## Crystals of space group Cmmm that contain nickel, density of states near the Fermi level and net spin moment per atom

This entry collects density of states near the Fermi level and net spin moment per atom of 11 crystals of space group Cmmm that contain nickel. We calculated everything with LDA, using SIESTA. The crystal structures were relaxed beforehand with PBE. Mean atomic mass is worked out from the formula, not computed in the runs.

```
crystal   mean atomic mass (u)  DOS within 0.2 eV of the Fermi level (states/eV per atom)  net moment per atom (μB)
CoNi2Ru                  69.35                                                       1.54                       0.7
CoNi2Pd                  70.68                                                       1.47                       0.8
CoNi2Cu                  59.97                                                       1.35                       0.7
CoNiCu2                  61.18                                                       1.30                       0.5
Co2NiPt                  92.91                                                       1.25                       1.1
Mn3CoNi4                 57.31                                                       1.13                       1.8
Fe4Co3Ni                 57.36                                                       1.10                       2.1
Mn3FeNi4                 56.93                                                       0.92                       2.0
FeCoNi2                  58.04                                                       0.89                       1.4
Fe2NiPt                  91.37                                                       0.67                       1.6
Fe3Ni2Pt                 80.00                                                       0.65                       1.6
```

Of all crystals in the table, Fe4Co3Ni has the largest net spin moment per atom (2.1 μB) and CoNiCu2 the smallest net spin moment per atom (0.5 μB). In most cases the crystal with the higher density of states near the Fermi level has the smaller net spin moment per atom. Fe4Co3Ni and Fe3Ni2Pt don't fit this. The density of states near the Fermi level of Fe4Co3Ni is higher (1.10 states/eV per atom vs. 0.65 states/eV per atom), but its net spin moment per atom of 2.1 μB is larger than the 1.6 μB of Fe3Ni2Pt. If we group the 5 crystals that contain iron on their own, their net spin moment per atom averages 1.7 μB. The others average 0.9 μB.